### Calculated net spin moment per atom and density of states near the Fermi level for films with (100) faces

With WC in SIESTA 5.4.2, the net spin moment per atom and density of states near the Fermi level were calculated for 13 films with (100) faces. The results are listed in the table. The crystal structures were relaxed beforehand with PBEsol. This is a different method.

```
crystal         crystal structure                     film  net moment per atom (μB)  DOS within 0.2 eV of the Fermi level (states/eV per atom)
TiVO4(100)                P-42_1m                    4.6 Å                       0.2                                                       0.36
VO2(100)                        –   11 Å, O at the surface                       0.3                                                       0.43
HfVO4(100)                P-42_1m                    4.7 Å                       0.2                                                       0.45
V5Se2O8(100)                    –  11 Å, Se at the surface                       0.3                                                       0.47
LaMnRuSi2(100)              I-4m2                    6.1 Å                       0.6                                                       0.61
MnGaNi2(100)               I4/mmm                    5.6 Å                       1.1                                                       0.65
Mn2As(100)                 P4/nmm                    8.9 Å                       1.8                                                       0.74
Fe3NiP2(100)               Pmn2_1                    7.0 Å                       0.9                                                       0.82
CoCu4(100)                   C2/m                   11.0 Å                       0.3                                                       0.82
FeCoNi(100)                  I4mm                    6.1 Å                       1.7                                                       0.98
FeCo2Ni(100)                I-4m2                    7.0 Å                       1.7                                                       1.09
MnFeNi(100)                  I4mm                    3.6 Å                       2.3                                                       1.17
Co2C(100)                    Pnnm                    4.3 Å                       0.5                                                       1.23
```

If only the 4 crystals that contain iron are taken, the mean net spin moment per atom is 1.6 μB. For the others, the mean is 0.6 μB. In most cases, a higher density of states near the Fermi level goes with a larger net spin moment per atom. Exceptions may occur. Against this tendency, the net spin moment per atom of Co2C(100) (0.5 μB) is smaller than that of Mn2As(100) (1.8 μB), although Co2C(100) has a higher density of states near the Fermi level (1.23 states/eV per atom against 0.74 states/eV per atom).